## Computed values of band gap and volume per atom for crystals that contain caesium

The following table contains calculated band gap and volume per atom for 11 crystals that contain caesium. The calculations used PBEsol as implemented in the unnamed plane-wave code. Unlike the other columns, the mean atomic mass is obtained directly from the formula and not from the calculations.

| crystal | mean atomic mass (u) | band gap (eV) | volume per atom (Å³) |
|---|---|---|---|
| CsBr (CsCl type) | 106.4 | 4.45 | 38.153 |
| Cs4Sn4Br5Cl7 (Pm) | 82.7 | 2.73 | 33.057 |
| Cs2YInBr6 (Fm-3m) | 94.9 | 2.61 | 39.907 |
| Cs6Cl4O (R-3c) | 86.8 | 2.26 | 37.346 |
| Cs2YCuBr6 (Fm-3m) | 89.8 | 2.26 | 31.498 |
| CsSnBr3 (Pnma) | 98.3 | 2.25 | 35.766 |
| CsRbH2 (P4/mmm) | 55.1 | 1.89 | 28.614 |
| Cs2Pb2Br3Cl3 (Pmm2) | 102.6 | 1.69 | 38.092 |
| Cs2InAuBr6 (Fm-3m) | 105.7 | 0.00 | 32.486 |
| CsRbTi4P2C2 (I4mm) | 49.6 | 0.00 | 23.229 |
| CsErSe4 (P4/nbm) | 102.7 | 0.00 | 28.181 |

Where the band gap is larger, the volume per atom is mostly larger too. Contrary to this tendency, the volume per atom of Cs2YCuBr6 (31.498 Å³) is smaller than that of Cs2Pb2Br3Cl3 (38.092 Å³), even though the band gap of Cs2YCuBr6 (2.26 eV) is larger than that of Cs2Pb2Br3Cl3 (1.69 eV). The mean volume per atom is 35.566 Å³ for the 7 crystals that contain bromine and 29.343 Å³ for the rest.